# Computed defect formation energy, maximum shift of a host atom and outward shift of the neighbours of point defects in crystals that contain platinum

The following table gives calculated defect formation energy, maximum shift of a host atom and outward shift of the neighbours for 7 point defects in crystals that contain platinum. The calculations used PBEsol as implemented in VASP.

```
crystal  crystal structure                                       defect  defect formation energy (eV)  max. shift of a host atom (Å)  mean outward shift of neighbours (Å)
NaLiPt4              F-43m                 Na vacancy, cell of 23 atoms                         2.487                            0.3                                 −0.08
Pt2Sn3            P6_3/mmc  Sn vacancy (10-fold site), cell of 29 atoms                         0.702                            0.2                                 −0.06
CaScPt4              F-43m          Sc-on-Ca antisite, cell of 24 atoms                        −0.405                            0.3                                 −0.03
BaPtAs               P2_13                 Pt vacancy, cell of 23 atoms                         1.439                            0.1                                 −0.02
ZrPtSi2             Pmn2_1          Pt-on-Zr antisite, cell of 32 atoms                         2.257                            0.2                                 −0.01
LaInPt4              F-43m          In-on-Pt antisite, cell of 24 atoms                         0.819                            0.2                                 −0.01
Pd3Pt           Cu3Au type          Pd-on-Pt antisite, cell of 32 atoms                         0.020                            0.0                                  0.00
```

As the outward shift of the neighbours increases, the maximum shift of a host atom tends to decrease. Take the Pt-on-Zr antisite in ZrPtSi2 and the Pt vacancy in BaPtAs. The outward shift of the neighbours of the Pt-on-Zr antisite in ZrPtSi2 is larger, −0.01 Å against −0.02 Å, but its maximum shift of a host atom, 0.2 Å, is larger than that of the Pt vacancy in BaPtAs, 0.1 Å. The outward shift of the neighbours is largest for the Pd-on-Pt antisite in Pd3Pt, with 0.00 Å, and smallest for the Na vacancy in NaLiPt4, with −0.08 Å.

All defects are treated as neutral. Their energies are given for exchange of atoms with the pure elements.